Data on crystals of space group P3_121: lattice parameter c and band gap

The following data cover 8 crystals of space group P3_121. Their lattice parameter c and band gap were calculated with PBEsol, using ABINIT.

```
crystal   c (Å)  band gap (eV)
TiO2     6.2767          3.399
CO2      4.5830          6.152
Se       5.1233          0.382
Te       5.9484          0.000
GeO2     5.6885          3.382
SiO2     5.4408          5.785
S        4.4037          1.865
SnO2     6.2716          1.724
```

Of the crystals listed, CO2 has the largest band gap (6.152 eV) and Te the smallest band gap (0.000 eV). Within this set of crystals, the band gap cannot be read off from the lattice parameter c. Taking the 5 crystals that contain oxygen separately gives a mean band gap of 4.088 eV, while the remaining crystals average 0.749 eV. Band gaps calculated with PBEsol are usually smaller than measured ones.